### Density of states near the Fermi level, density and volume per atom of crystals with the cubic Laves structure

The following table contains calculated values of density of states near the Fermi level, density and volume per atom for 8 crystals with the cubic Laves structure. The calculations were carried out in the unnamed code with r2SCAN+SOC. It should be kept in mind that the mean atomic mass follows from the formula and is not a result of the calculations.

```
crystal  DOS within 0.2 eV of the Fermi level (states/eV per atom)  density (g/cm³)  mean atomic mass (u)  volume per atom (Å³)
LaRh2                                                          0.5           10.218                   115                18.674
BaRh2                                                          1.1            9.383                   114                20.241
YRh2                                                           0.5            9.283                    98                17.573
SrRh2                                                          1.0            8.563                    98                18.966
HfV2                                                           2.2            9.653                    93                16.077
LaAl2                                                          0.6            4.766                    64                22.398
YAl2                                                           0.6            3.918                    48                20.184
SrAl2                                                          0.5            3.332                    47                23.518
```

Of all crystals in the table, SrAl2 has the largest volume per atom, 23.518 Å³, while HfV2 has the smallest volume per atom, 16.077 Å³. As a rule, crystals with a higher density are seen to have a smaller volume per atom, although there are exceptions.

Not all crystals follow the trend, as BaRh2 and SrRh2 show. The density is higher for BaRh2 (9.383 g/cm³ versus 8.563 g/cm³), but the volume per atom of BaRh2, 20.241 Å³, is larger than that of SrRh2, 18.966 Å³. Why is BaRh2 denser than SrRh2 when its atoms occupy more space? The atoms of BaRh2 are heavier on average (114 u compared with 98 u), and this outweighs the larger volume. When the mean volume per atom is taken separately, 22.033 Å³ is obtained for the 3 crystals that contain aluminium and 18.306 Å³ for the others.